# Density, volume per atom and density of states near the Fermi level for a set of crystals that contain platinum

The table lists the density, volume per atom and density of states near the Fermi level of 14 crystals that contain platinum, as calculated with LAK in VASP 6.6.1. The column of mean atomic mass is taken from the formulae and does not depend on the calculations.

```json
[
  {"crystal": "Pt7Sn", "structure": "Fm-3m", "density (g/cm³)": 18.6, "volume per atom (Å³)": 16.54, "DOS within 0.2 eV of the Fermi level (states/eV per atom)": 1.1, "mean atomic mass (u)": 185.53},
  {"crystal": "Fe2PtSn", "structure": "F-43m", "density (g/cm³)": 11.3, "volume per atom (Å³)": 15.65, "DOS within 0.2 eV of the Fermi level (states/eV per atom)": 0.4, "mean atomic mass (u)": 106.37},
  {"crystal": "Ni2Pt2SiGe", "structure": "P4mm", "density (g/cm³)": 12.4, "volume per atom (Å³)": 13.60, "DOS within 0.2 eV of the Fermi level (states/eV per atom)": 0.1, "mean atomic mass (u)": 101.38},
  {"crystal": "PtSb", "structure": "rock salt", "density (g/cm³)": 12.0, "volume per atom (Å³)": 21.94, "DOS within 0.2 eV of the Fermi level (states/eV per atom)": 0.5, "mean atomic mass (u)": 158.42},
  {"crystal": "PtMo", "structure": "Pmma", "density (g/cm³)": 15.4, "volume per atom (Å³)": 15.65, "DOS within 0.2 eV of the Fermi level (states/eV per atom)": 0.6, "mean atomic mass (u)": 145.52},
  {"crystal": "TaPtGe", "structure": "P4/nmm", "density (g/cm³)": 14.0, "volume per atom (Å³)": 17.73, "DOS within 0.2 eV of the Fermi level (states/eV per atom)": 0.6, "mean atomic mass (u)": 149.55},
  {"crystal": "LiCuPt", "structure": "Imma", "density (g/cm³)": 9.4, "volume per atom (Å³)": 15.60, "DOS within 0.2 eV of the Fermi level (states/eV per atom)": 0.3, "mean atomic mass (u)": 88.52},
  {"crystal": "PtW3", "structure": "Cu3Au type", "density (g/cm³)": 19.6, "volume per atom (Å³)": 15.82, "DOS within 0.2 eV of the Fermi level (states/eV per atom)": 0.6, "mean atomic mass (u)": 186.65},
  {"crystal": "GaPt", "structure": "P2_13", "density (g/cm³)": 14.3, "volume per atom (Å³)": 15.40, "DOS within 0.2 eV of the Fermi level (states/eV per atom)": 0.2, "mean atomic mass (u)": 132.40},
  {"crystal": "AlPt", "structure": "P2_13", "density (g/cm³)": 12.5, "volume per atom (Å³)": 14.74, "DOS within 0.2 eV of the Fermi level (states/eV per atom)": 0.2, "mean atomic mass (u)": 111.03},
  {"crystal": "CoPt3Si3Ge", "structure": "Pm", "density (g/cm³)": 11.3, "volume per atom (Å³)": 14.77, "DOS within 0.2 eV of the Fermi level (states/eV per atom)": 0.3, "mean atomic mass (u)": 100.13},
  {"crystal": "CoPtRuSi6", "structure": "Imm2", "density (g/cm³)": 6.7, "volume per atom (Å³)": 14.33, "DOS within 0.2 eV of the Fermi level (states/eV per atom)": 0.2, "mean atomic mass (u)": 58.18},
  {"crystal": "CdPt3", "structure": "Cu3Au type", "density (g/cm³)": 17.0, "volume per atom (Å³)": 17.08, "DOS within 0.2 eV of the Fermi level (states/eV per atom)": 1.0, "mean atomic mass (u)": 174.41},
  {"crystal": "Cu2Pt3", "structure": "P-3m1", "density (g/cm³)": 15.0, "volume per atom (Å³)": 15.73, "DOS within 0.2 eV of the Fermi level (states/eV per atom)": 1.3, "mean atomic mass (u)": 142.47}
]
```

Crystals with a larger volume per atom tend to have a higher mean atomic mass as well. The tendency is not followed by PtSb and PtW3. Although the volume per atom of PtSb is larger (21.94 Å³ against 15.82 Å³), its mean atomic mass is lower than that of PtW3 (158.42 u against 186.65 u). The largest volume per atom in the table is found for PtSb (21.94 Å³), the smallest for Ni2Pt2SiGe (13.60 Å³).